### Results for crystals that contain manganese: formation energy and volume per atom

The following table holds the formation energy and volume per atom of 17 crystals that contain manganese. All values come from calculations with SevenNet-l3i5 in SevenNet.

| crystal | structure | formation energy (eV/atom) | volume per atom (Å³) |
|---|---|---|---|
| Ca4MnS5 | P-6m2 | -1.6897 | 26.91 |
| Na4MnTe2Cl2 | I4/mmm | -1.0531 | 26.68 |
| Mn3FeCo4P4 | Pm | -0.6394 | 11.20 |
| MnAl4NiRu2 | Cmmm | -0.5981 | 13.40 |
| Mn2P | P-62m | -0.5682 | 11.62 |
| Mn3Ni3GeP2 | P-6 | -0.5011 | 11.87 |
| Li2MnN2 | P-3m1 | -0.4714 | 8.53 |
| MnWB4 | P2_1/m | -0.3709 | 8.73 |
| TiMnGa2 | Cmmm | -0.3688 | 14.40 |
| Hf2MnCo | I4mm | -0.3480 | 15.69 |
| Mn4Hg2TeSe5 | P3m1 | -0.2961 | 28.50 |
| MnRuAs | P-62m | -0.2321 | 14.89 |
| Mn2Ni2Te2SeS | P3m1 | -0.1726 | 19.31 |
| MnReGe2 | P2_1 | -0.0586 | 14.53 |
| MnCoNi3Pd3 | Pmm2 | -0.0403 | 12.94 |
| Mn6GeSn | P4/mmm | 0.0321 | 13.54 |
| MnSb | zinc blende | 0.3887 | 29.70 |

The largest value of the volume per atom belongs to MnSb (29.70 Å³) and the smallest to Li2MnN2 (8.53 Å³). In this table the formation energy and the volume per atom show no clear relation. For the 3 crystals that contain tellurium, the mean volume per atom is 24.83 Å³, compared with 14.85 Å³ for the rest.